# Crystals of two elements: calculated maximum zone-centre phonon frequency without LO shift, minimum optical phonon frequency and density

For 10 crystals of two elements, we calculated the maximum zone-centre phonon frequency without LO shift, minimum optical phonon frequency and density with PBE, using Quantum ESPRESSO, and the results are collected in the table below.

| crystal | structure | max. phonon at Γ, no LO shift (cm⁻¹) | min. optical phonon at Γ (cm⁻¹) | density (g/cm³) |
|---|---|---|---|---|
| Li2S | antifluorite | 372 | 319 | 1.6 |
| CoGe | P2_13 | 284 | 134 | 8.8 |
| PdPt | P4/mmm | 201 | 142 | 16.3 |
| CoCu | P4/nmm | 268 | 136 | 8.9 |
| NiPd | P-3m1 | 263 | 64 | 10.2 |
| SnC7 | P-43m | 1155 | 305 | 5.2 |
| Rh2O3 | R-3c | 590 | 187 | 7.7 |
| ZnF2 | rutile | 484 | 68 | 4.7 |
| Hf2Au | I4/mmm | 162 | 82 | 14.9 |
| BaB6 | Pm-3m | 1095 | 184 | 4.3 |

In general, the density is lower where the maximum zone-centre phonon frequency without LO shift is higher, although the trend is not strict. Compare SnC7 with Li2S. The maximum zone-centre phonon frequency without LO shift is higher for SnC7 (1155 cm⁻¹ against 372 cm⁻¹), but the density of SnC7 is higher (5.2 g/cm³ against 1.6 g/cm³). Of all the entries, PdPt reaches the highest density, 16.3 g/cm³, whereas Li2S shows the lowest, 1.6 g/cm³.